This table holds the band gap, lattice parameter a and density of 16 crystals of space group P4/mmm, calculated with HSE06 in the unnamed code. Unlike the other columns, the mean atomic mass follows directly from the formula.

| crystal | band gap (eV) | mean atomic mass (u) | a (Å) | density (g/cm³) |
|---|---|---|---|---|
| AlInIr6 | 0.00 | 161.89 | 3.8821 | 18.414 |
| FePt3 | 0.00 | 160.27 | 3.9019 | 18.183 |
| AlInPt6 | 0.00 | 164.04 | 3.9429 | 17.756 |
| AlInAu6 | 0.00 | 165.45 | 4.1268 | 15.549 |
| FePd3 | 0.00 | 93.78 | 3.9035 | 10.722 |
| GdBi2ClO4 | 2.36 | 84.33 | 3.8779 | 8.234 |
| Pb2SeS | 0.69 | 131.36 | 4.2961 | 7.786 |
| CeSnO4 | 2.07 | 53.80 | 3.7038 | 7.430 |
| Ba2HfTiO6 | 3.34 | 59.70 | 4.0953 | 7.288 |
| Ba2TiRuO6 | 0.00 | 51.96 | 3.9699 | 6.842 |
| Ba2NbGaO6 | 2.08 | 53.33 | 4.0145 | 6.722 |
| Al2SbAs | 0.00 | 62.66 | 3.8788 | 5.005 |
| CaCuO2 | 0.00 | 33.91 | 3.8424 | 4.805 |
| KCu4S3 | 0.00 | 48.68 | 3.8842 | 4.564 |
| Ba3ZnP2O | 1.21 | 79.33 | 4.5789 | 4.202 |
| SrCaF4 | 9.00 | 33.95 | 3.9821 | 3.764 |

In this set, knowing the band gap of a crystal tells me little about its lattice parameter a. I split the table: the 4 crystals that contain barium average 4.1646 Å in lattice parameter a, the remaining ones 3.9352 Å. I get the largest lattice parameter a for Ba3ZnP2O, at 4.5789 Å, and the smallest lattice parameter a for CeSnO4, at 3.7038 Å.